Listed below are 7 crystals of space group Cm together with their band gaps, as calculated in VASP at the PBE0 level. Structural relaxation was carried out earlier with r2SCAN and not repeated for these calculations. The mean atomic mass in the table is not a calculated result. It follows directly from the chemical formula.

```
crystal       band gap (eV)  mean atomic mass (u)
AlGaSbAs               1.25                  73.3
GaB3P4                 1.89                  28.3
Ga2In2SbAsP2           1.26                  78.5
ZrHfTi2O8              5.20                  41.1
Ga6Sb5As               1.09                  91.8
Hf2GeSnO8              4.95                  56.4
Hf2TiGeO8              5.41                  50.5
```

As a general trend, a crystal with a larger band gap tends to have a lower mean atomic mass. The trend does not hold for Hf2TiGeO8 and GaB3P4. Although the band gap of Hf2TiGeO8 is larger (5.41 eV against 1.89 eV), its mean atomic mass of 50.5 u is higher than the 28.3 u of GaB3P4.